**Drude plasma energy, product of resistivity and mean free path and density of crystals that contain rhodium**

Calculations with r2SCAN in VASP gave Drude plasma energy, product of resistivity and mean free path and density for 6 crystals that contain rhodium. The results are listed below.

| crystal | structure | Drude plasma energy (eV) | resistivity × mean free path (×10⁻¹⁶ Ω m²) | density (g/cm³) |
|---|---|---|---|---|
| LaRh2 | cubic Laves | 3.70 | 17.541 | 10.213 |
| NbGaRhRu | P4mm | 4.73 | 11.053 | 10.371 |
| SrRh2 | cubic Laves | 4.45 | 9.515 | 8.537 |
| AlRhRuW | P4mm | 6.01 | 8.150 | 12.307 |
| RhIr | P4/mmm | 9.91 | 3.672 | 17.482 |
| PtRh | P4/mmm | 9.01 | 3.392 | 17.015 |

Where the Drude plasma energy is higher, the density is mostly higher too. SrRh2 does not follow this. Its Drude plasma energy is higher than that of LaRh2, 4.45 eV against 3.70 eV. Yet its density is lower: 8.537 g/cm³ against 10.213 g/cm³. The density is highest for RhIr (17.482 g/cm³) and lowest for SrRh2 (8.537 g/cm³).